### Computed values of mean nearest-neighbour distance, band gap and maximum atomic spin moment for crystals of three elements

We start with 12 crystals of three elements. Their mean nearest-neighbour distance, band gap and maximum atomic spin moment were calculated with rVV10 in the unnamed plane-wave code, and the table shows the results. The mean atomic mass in the table is not a calculated result. It follows directly from the chemical formula.

| crystal | mean atomic mass (u) | mean nearest-neighbour distance (Å) | band gap (eV) | max. spin moment of an atom (μB) |
|---|---|---|---|---|
| V2Pb2Te5 (P-3m1) | 128.25 | 2.962 | 0.0 | 2.085 |
| V2Sn2Te5 (P-3m1) | 108.59 | 2.938 | 0.0 | 2.091 |
| V3MoSe8 (P-6m2) | 73.38 | 2.536 | 0.0 | 0.879 |
| Hf3VS8 (P-3m1) | 70.24 | 2.529 | 0.0 | 1.103 |
| Cu2ReCl6 (R-3) | 58.44 | 2.272 | 0.4 | 1.665 |
| FeBrCl (P3m1) | 57.07 | 2.543 | 0.0 | 3.451 |
| CrSBr (Pmmn) | 54.65 | 2.451 | 0.4 | 2.695 |
| CrCo2S4 (P-42m) | 42.59 | 2.168 | 0.0 | 0.750 |
| CrClO (Pmmn) | 34.48 | 2.110 | 0.7 | 2.399 |
| VClO (Pmmn) | 34.13 | 2.095 | 0.0 | 1.495 |
| CoH2O2 (C2/m) | 18.59 | 1.202 | 0.4 | 2.491 |
| MnH2O2 (C2/m) | 17.79 | 1.223 | 0.7 | 4.168 |

As a rule, though not without exceptions, the crystals whose mean nearest-neighbour distance is larger also have a higher mean atomic mass. One exception is worth pointing out: FeBrCl has a larger mean nearest-neighbour distance than Hf3VS8 (2.543 Å against 2.529 Å), but its mean atomic mass is lower, 57.07 u compared with 70.24 u. At one end of the range is V2Pb2Te5, whose mean nearest-neighbour distance is largest in the table at 2.962 Å, and at the other end is CoH2O2, whose mean nearest-neighbour distance is smallest, at 1.202 Å.